Calculations with r2SCAN (shifted to the HSE06 gap) in VASP supplied the refractive index at 589 nm and median optical transition energy shown here for 6 crystals with the cubic perovskite structure that contain oxygen. Mean atomic mass is not a calculated result but follows from the chemical formula.

```
crystal  refractive index at 589 nm  mean atomic mass (u)  median optical transition energy (eV)
PbTiO3                        2.731                  60.6                                    6.6
PbZrO3                        2.480                  69.3                                    7.0
HfPbO3                        2.436                  86.7                                    7.3
SnPbO3                        2.278                  74.8                                    7.7
BaSnO3                        2.026                  60.8                                   10.5
SrSiO3                        1.871                  32.7                                   13.7
```

Without a single exception, the ranking by refractive index at 589 nm is the ranking by median optical transition energy turned around. Among all entries, PbTiO3 shows the highest refractive index at 589 nm (2.731) and SrSiO3 the lowest (1.871).